I ran PET-MAD-S 1.6+D3(BJ) calculations in UPET 0.3.1 for 11 crystals of space group R3m that contain selenium, and the table gives the resulting elastic constant C12, density, elastic constant C11 and elastic constant C44.

\begin{tabular}{lrrrr}
\hline
crystal & C12 (GPa) & density (g/cm³) & C11 (GPa) & C44 (GPa) \\
\hline
In2TeSe & 20 & 5.623 & 61.9 & 9.34 \\
ZnPbTeSe & 23 & 6.246 & 63.6 & 6.07 \\
Bi3SbTe3Se3 & 22 & 7.296 & 68.0 & 20.32 \\
Bi3SbSe6 & 22 & 7.167 & 73.4 & 20.68 \\
ZnPbSe2 & 25 & 6.205 & 73.8 & 5.20 \\
BiSbSe3 & 22 & 6.760 & 75.5 & 21.84 \\
InSbSe3 & 44 & 6.088 & 77.1 & 11.20 \\
GaInSe2 & 24 & 5.317 & 80.9 & 10.36 \\
Al2TeSe & 19 & 3.875 & 81.2 & 8.60 \\
Ga2TeSe & 21 & 5.283 & 85.0 & 10.11 \\
Zn3Be2SeS4 & 56 & 3.930 & 133.9 & 36.21 \\
\hline
\end{tabular}

Al2TeSe shows the lowest density (3.875 g/cm³), and Bi3SbTe3Se3 the highest (7.296 g/cm³). As a rule, though not without exceptions, a higher density goes together with a lower elastic constant C11 in this table. This does not hold for BiSbSe3 and In2TeSe. Although the density of BiSbSe3 is higher (6.760 g/cm³ compared with 5.623 g/cm³), its elastic constant C11 is higher (75.5 GPa compared with 61.9 GPa). Along Al2TeSe 3.875 g/cm³, Ga2TeSe 5.283 g/cm³, In2TeSe 5.623 g/cm³, where a single element moves down its group, each step gives a larger density. With densities of 3.875 g/cm³ and 3.930 g/cm³, Al2TeSe and Zn3Be2SeS4 hardly differ in this respect, whereas their elastic constants C11 of 81.2 GPa and 133.9 GPa do.